**Calculated formation energy and maximum atomic spin moment of crystals of space group P6/mmm**

For 10 crystals of space group P6/mmm, the formation energy and maximum atomic spin moment were calculated with PBE, using VASP 6.6.1, and are collected in the following table. No calculation was needed for the mean atomic mass, since it follows from the formula.

| crystal | formation energy (eV/atom) | mean atomic mass (u) | max. spin moment of an atom (μB) |
|---|---|---|---|
| BaZn9Cr2 | 0.160 | 69.15 | 3.29 |
| YFeCo3C | −0.191 | 55.59 | 2.69 |
| TiMn6Ge6 | −0.244 | 62.56 | 2.15 |
| MgV6Ge6 | −0.254 | 58.90 | 0.00 |
| Ir6MoSi6 | −0.273 | 109.06 | 1.20 |
| HfMn6Ge6 | −0.278 | 72.61 | 2.12 |
| ZrMn6Ge6 | −0.301 | 65.89 | 2.14 |
| ZrCo6Ge6 | −0.329 | 67.74 | 0.00 |
| ZrCr6Si6 | −0.396 | 43.98 | 0.00 |
| Y5Ni19B6 | −0.483 | 54.15 | 0.00 |

Where the formation energy is higher, the maximum atomic spin moment is mostly larger too. This does not hold for MgV6Ge6 and ZrMn6Ge6. The formation energy of MgV6Ge6 is higher (−0.254 eV/atom against −0.301 eV/atom), but its maximum atomic spin moment is smaller, at 0.00 μB against 2.14 μB. When one element is exchanged for heavier members of the same group, as in TiMn6Ge6 2.15 μB, ZrMn6Ge6 2.14 μB, HfMn6Ge6 2.12 μB, the maximum atomic spin moment falls at each step. Averaged over the 3 crystals that contain manganese, the maximum atomic spin moment comes to 2.14 μB. The other crystals give a mean of 1.03 μB.